### Band gaps of crystals of space group P3m1

Here we turn to 8 crystals of space group P3m1. Their band gaps, as calculated with PBE in FLEUR MaX-R8.1, are listed in the table that follows. The crystal structures used here had been relaxed beforehand with LDA. The mean atomic mass listed in the table follows from the formula of each crystal and does not depend on the calculations.

```
crystal    band gap (eV)  mean atomic mass (u)
Ti2Cu3Mo             0.0                 63.72
CaMn2BiSb            0.0                 96.14
Hg4SeS3              0.0                122.19
Al2InSb3             0.8                 89.01
Al2InAs3             1.0                 65.59
Al2InP3              1.3                 43.62
Al2InN3              1.3                 35.13
LaYO3                4.1                 55.16
```

The table suggests that the band gap generally runs against the mean atomic mass: crystals whose mean atomic mass is higher mostly have a band gap that is smaller. The tendency does not hold for Al2InSb3 and Ti2Cu3Mo. With a higher mean atomic mass (89.01 u against 63.72 u), Al2InSb3 still has a larger band gap (0.8 eV against 0.0 eV).